In this section we look at 6 crystals that contain selenium, whose net spin moment per atom and degree of spin polarisation near the Fermi level were calculated with revTPSS in VASP and are given in the table below. All crystal structures had first been relaxed with PBEsol, and the calculations were then carried out on those structures. Unlike the other columns, the mean atomic mass is not calculated but simply read off from the formula.

```
crystal             mean atomic mass (u)  net moment per atom (μB)  degree of spin polarisation (%)
FeSe3C (R-3c)                         61                     0.326                            17.20
Fe3Cu3Se4 (Cm)                        67                     0.722                             1.56
Fe3Ag3Se4 (Cm)                        81                     1.048                            49.31
Ba2NiMoSe6 (Fm-3m)                    90                     0.181                            20.91
Cr3PtTe3Se (P3m1)                    102                     1.235                            49.56
Fe3PtTe3Se (P3m1)                    103                     0.621                            24.27
```

- The degree of spin polarisation near the Fermi level ranges from 1.56 % for Fe3Cu3Se4 up to 49.56 % for Cr3PtTe3Se.
- On the whole, crystals with a higher mean atomic mass also tend to have a higher degree of spin polarisation near the Fermi level, although the trend is not without exceptions.
- Looking closely, Fe3Cu3Se4 and FeSe3C do not fit the pattern. The mean atomic mass is 67 u for Fe3Cu3Se4 and 61 u for FeSe3C, while the degree of spin polarisation near the Fermi level is 1.56 % for Fe3Cu3Se4 and 17.20 % for FeSe3C, so the degree of spin polarisation near the Fermi level of Fe3Cu3Se4 is lower.